Below are the change in volume per atom and distance to the site's neighbours of 12 point defects in crystals that contain sulfur. The values come from r2SCAN+D3(BJ) calculations done in the unnamed plane-wave code, not from measurement.

| crystal | crystal structure | defect | change in volume (%) | mean distance to neighbours (Å) |
|---|---|---|---|---|
| SiS2 | Ibam | Ga-doped, cell of 36 atoms | -0.19 | 2.27 |
| SnS2 | CdI2 type | Rh-doped, cell of 27 atoms | -4.05 | 2.39 |
| NbS3 | P-1 | Mo-doped, cell of 32 atoms | -1.25 | 2.51 |
| CdCu2SiS4 | Pmn2_1 | Ag-doped, cell of 32 atoms | -0.40 | 2.52 |
| GeSeS | P-3m1 | In-doped, cell of 24 atoms | 0.91 | 2.57 |
| NbW2Se2S4 | Cm | Br-doped, cell of 27 atoms | 1.57 | 2.59 |
| Ta2W2TeS7 | P3m1 | Nb-doped, cell of 48 atoms | 0.58 | 2.59 |
| WS2 | P6_3/mmc | Pb-doped, cell of 24 atoms | 4.89 | 2.60 |
| As2S3 | C2/m | 8.33% Sn | 0.61 | 2.63 |
| TiSnSe3S | Pm | 25% Sc | 0.25 | 2.67 |
| TiS2 | CdI2 type | Br-doped, cell of 27 atoms | 1.93 | 2.67 |
| TaS2 | R3m | Te-doped, cell of 24 atoms | 2.69 | 2.78 |

In most cases, the crystal with the larger distance to the site's neighbours also has the larger change in volume per atom. Compare TiSnSe3S with 25% Sc and Br-doped NbW2Se2S4: TiSnSe3S with 25% Sc has a larger distance to the site's neighbours, 2.67 Å against 2.59 Å, and still its change in volume per atom of 0.25 % is smaller than the 1.57 % of Br-doped NbW2Se2S4.